# Screening results: formation energy and volume per atom for crystals that contain molybdenum

This table brings together the formation energy and volume per atom of 18 crystals that contain molybdenum. The numbers come from calculations with r2SCAN in the unnamed plane-wave code. Unlike the other columns, the mean atomic mass is taken straight from the formula.

```
crystal     structure  mean atomic mass (u)  formation energy (eV/atom)  volume per atom (Å³)
W3Mo2            Fmmm                148.68                        0.00                  15.8
Al6CuRuMo        I4mm                 46.94                       -0.06                  16.9
Ta3Mo            Cmcm                159.70                       -0.08                  17.4
WMoC         P2_12_12                 97.27                       -0.12                  12.4
WMoN2        P6_3/mmc                 76.95                       -0.35                  10.0
CrW2MoN4         P3m1                 71.46                       -0.39                   9.6
NbMoSiC         P-6m2                 57.24                       -0.39                  13.3
Mo3AsP2         P-62c                 70.79                       -0.55                  15.0
CsInMoS4        F-43m                 67.42                       -0.59                  54.7
MoP          P6_3/mmc                 63.46                       -0.68                  14.4
Ti3Mo3C2N4      P-3m1                 42.63                       -0.70                  10.2
CsCuMoS4        F-43m                 60.09                       -0.72                  37.6
Ti2MoCN2         P3m1                 38.62                       -1.21                   9.8
ZrTi6MoS16       Immm                 41.14                       -1.32                  19.9
MoSnO5         Pmc2_1                 42.09                       -1.71                  15.9
WMoO6          P2_1/m                 46.97                       -2.17                  14.0
Li2TiMoO6      P4/mmm                 25.37                       -2.41                  11.2
HfTi2MoO8        Cmmm                 41.51                       -3.07                  11.2
```

In this table, the volume per atom and the mean atomic mass show no clear relation to each other.